Each row of the table is one of 8 crystals that contain tin, and the columns give its formation energy and volume per atom. The numbers were calculated in VASP 6.6.1 with PBE.

```
crystal	structure	formation energy (eV/atom)	volume per atom (Å³)
Cd2SnS3	P2_1/m	-0.468	22.17
CaSnPN	R3m	-0.284	18.04
LiNi6Sn4	R-3m	-0.216	15.03
Sn3As4	I-43d	0.109	28.57
Ru4GeSn3	R3	-0.049	16.89
Sm6CoNiSn	Immm	-0.310	26.94
Ag2SnPbI6	P4/m	-0.251	43.77
MnAg2Sn2	Imma	0.153	21.24
```

In this table the volume per atom and the formation energy show no clear relation. MnAg2Sn2 has the highest formation energy in the table, at 0.153 eV/atom. The lowest formation energy belongs to Cd2SnS3, at -0.468 eV/atom.